## Outward shift of the neighbours and maximum shift of a host atom for a set of point defects in crystals that contain gallium

Here we collect calculated values of the outward shift of the neighbours and maximum shift of a host atom for 15 point defects in crystals that contain gallium. Every value comes from PBE calculations run in VASP.

| crystal | crystal structure | defect | mean outward shift of neighbours (Å) | max. shift of a host atom (Å) |
|---|---|---|---|---|
| Al5GaAs5P | P3m1 | Al vacancy (site 5 of 5), cell of 35 atoms | 0.13 | 1.60 |
| LaGa2BiO6 | R3 | Bi-on-Ga antisite (site 1 of 2), cell of 30 atoms | 0.17 | 1.00 |
| Al2GaInO6 | R3 | O vacancy (4-fold site), cell of 39 atoms | -0.05 | 0.53 |
| Ga2In2AsN3 | Pm | As vacancy, cell of 31 atoms | -0.14 | 0.43 |
| GaAlP2 | P3m1 | P vacancy (next to 3 Al and 1 Ga), cell of 31 atoms | -0.12 | 0.40 |
| Al2GaSb3 | P3m1 | Al vacancy (site 1 of 2), cell of 23 atoms | -0.26 | 0.35 |
| Ga3InP4 | R3m | P vacancy (site 1 of 4), cell of 31 atoms | -0.07 | 0.32 |
| Al7GaAs4P4 | Pmm2 | P vacancy (next to 3 Al and 1 Ga), cell of 31 atoms | -0.18 | 0.29 |
| AlGa2P3 | P3m1 | P vacancy (site 4 of 6), cell of 35 atoms | -0.19 | 0.20 |
| GaP | wurtzite | P-on-Ga antisite, −1.5% biaxial strain in the (0001) plane, cell of 36 atoms | 0.04 | 0.18 |
| Al2GaSb2As | P3m1 | As-on-Al antisite (next to 1 As and 3 Sb), cell of 24 atoms | 0.12 | 0.17 |
| AlGa2In3P6 | P3m1 | Ga vacancy (site 1 of 2), cell of 35 atoms | 0.00 | 0.17 |
| Al2GaIn2Sb5 | R3m | In-on-Sb antisite (next to 3 Al and 1 In), cell of 30 atoms | -0.04 | 0.11 |
| GaInAsP | R3m | As-on-In antisite, cell of 28 atoms | -0.02 | 0.08 |
| Al5GaP6 | Cm | Al vacancy (site 1 of 5), cell of 35 atoms | -0.03 | 0.05 |

Sorting the crystals by outward shift of the neighbours does not bring any clear order to the maximum shift of a host atom. The largest outward shift of the neighbours in the table belongs to the Bi-on-Ga antisite in LaGa2BiO6, at 0.17 Å, and the smallest to the Al vacancy in Al2GaSb3, at -0.26 Å.